### Mean nearest-neighbour distance, band gap, electron affinity and ionisation energy for a set of sheets that contain yttrium

We calculated the mean nearest-neighbour distance, band gap, electron affinity and ionisation energy of 9 sheets that contain yttrium with PBE in VASP 6.6.1 and give the results in the table.

```
crystal   mean nearest-neighbour distance (Å)  band gap (eV)  electron affinity (eV)  ionisation energy (eV)
Y2Te2S                                  2.962           0.72                    4.97                    5.69
Y2Ge2S5                                 2.693           1.08                    5.62                    6.70
Y2Te3                                   3.035           1.22                    4.59                    5.81
YGeSbSe4                                2.685           1.25                    4.55                    5.80
Y2Se3                                   2.815           2.09                    4.56                    6.65
GdYBr6                                  2.819           2.34                    5.21                    7.55
Y2S3                                    2.686           2.57                    4.55                    7.12
YBiI6                                   3.056           3.02                    3.60                    6.62
YCl3                                    2.656           5.12                    3.26                    8.38
```

The largest band gap in the set belongs to YCl3 at 5.12 eV, the smallest to Y2Te2S at 0.72 eV. The band gap and the electron affinity tend to run against each other. A larger band gap usually comes with a smaller electron affinity. Compare GdYBr6 and Y2Te3: the band gap is 2.34 eV for GdYBr6 and 1.22 eV for Y2Te3, while the electron affinity is 5.21 eV and 4.59 eV. So here the larger band gap goes with the larger electron affinity.